We calculate the mean nearest-neighbour distance and surface energy of 7 films with (100) faces with MACE-MPA-0, using MACE 0.3.16, and collect the values in the table below.

```
crystal         crystal structure    film  mean nearest-neighbour distance (Å)  surface energy (J/m²)
LaIrSi3(100)                 I4mm   6.4 Å                                2.542                   1.22
Li2MgZrO4(100)              I-4m2   4.2 Å                                2.061                   0.71
LaCuSbO(100)               P4/nmm   4.1 Å                                2.388                   0.65
CuAuBi(100)                P4/nmm  10.5 Å                                2.732                   0.58
TiO2(100)                P4_2/mnm   9.2 Å                                1.857                   0.56
InAgS2(100)                Pna2_1  10.5 Å                                2.467                   0.35
CdHg4S5(100)                I-4m2   6.4 Å                                2.537                   0.23
```

In this table, the surface energy does not follow the mean nearest-neighbour distance in any clear way. The surface energy ranges from 0.23 J/m² for CdHg4S5(100) to 1.22 J/m² for LaIrSi3(100). The mean nearest-neighbour distance hardly separates LaIrSi3(100) (2.542 Å) from CdHg4S5(100) (2.537 Å), yet their surface energy does: 1.22 J/m² against 0.23 J/m².